## Surface energy and mean nearest-neighbour distance across films with (11-20) faces that contain carbon

Calculated surface energy and mean nearest-neighbour distance for 10 films with (11-20) faces that contain carbon. Method: SevenNet-l3i5. Code: SevenNet 0.13.0.

```
crystal	crystal structure	film	surface energy (J/m²)	mean nearest-neighbour distance (Å)
ZrWC(11-20)	P3m1	4.7 Å	2.9	2.1189
TiTaC2(11-20)	R-3m	6.2 Å	2.9	2.1108
Nb2C(11-20)	CdI2 type	4.7 Å	2.7	2.1056
HfTiCN(11-20)	R3m	6.3 Å	2.7	2.0291
TaNbCN(11-20)	R3m	7.8 Å	2.2	2.1178
TiSiC2(11-20)	R3m	6.3 Å	1.7	1.8819
TaMoCN(11-20)	P3m1	5.9 Å	1.6	2.0550
VGaC2(11-20)	P3m1	5.1 Å	1.4	1.8788
Si4Ge2SnC3(11-20)	R3m	5.3 Å	0.7	2.0190
Si2GeC(11-20)	R3m	8.4 Å	0.7	2.0219
```

For mean nearest-neighbour distance, ZrWC(11-20) is at the top with 2.1189 Å and VGaC2(11-20) at the bottom with 1.8788 Å. Sorting by surface energy roughly sorts by mean nearest-neighbour distance too. A higher surface energy mostly goes with a larger mean nearest-neighbour distance. One case that does not fit: TiSiC2(11-20) against Si2GeC(11-20). The surface energy of TiSiC2(11-20) is higher (1.7 J/m² against 0.7 J/m²). Its mean nearest-neighbour distance is smaller (1.8819 Å against 2.0219 Å).